### Crystals of space group P6_3/mmc: formation energy, minimum direct gap, volume per atom and density

This table collects formation energy, minimum direct gap, volume per atom and density for 8 crystals of space group P6_3/mmc, each calculated with WC in SIESTA.

| crystal | formation energy (eV/atom) | minimum direct gap (eV) | volume per atom (Å³) | density (g/cm³) |
|---|---|---|---|---|
| CaHCl | -1.66 | 3.6 | 16.517 | 2.56 |
| CaHBr | -1.52 | 3.4 | 18.430 | 3.63 |
| LaAgO2 | -2.30 | 2.9 | 19.076 | 6.07 |
| YAgO2 | -2.45 | 2.7 | 16.222 | 5.85 |
| LaCuO2 | -2.39 | 2.5 | 17.798 | 5.47 |
| RbO | -1.15 | 2.2 | 20.531 | 4.10 |
| RbBiTe2 | -0.66 | 1.3 | 38.073 | 5.99 |
| YN | -1.97 | 0.8 | 16.846 | 5.07 |

Volume per atom ranges from 16.222 Å³ for YAgO2 up to 38.073 Å³ for RbBiTe2. On the whole, formation energy follows volume per atom: where the volume per atom is larger, the formation energy tends to be higher. LaAgO2 and CaHCl go against this: LaAgO2 has the larger volume per atom of the two (19.076 Å³ against 16.517 Å³), yet its formation energy is lower, -2.30 eV/atom against -1.66 eV/atom. CaHCl and YAgO2 match closely in volume per atom (16.517 Å³, 16.222 Å³) and still differ clearly in formation energy (-1.66 eV/atom, -2.45 eV/atom).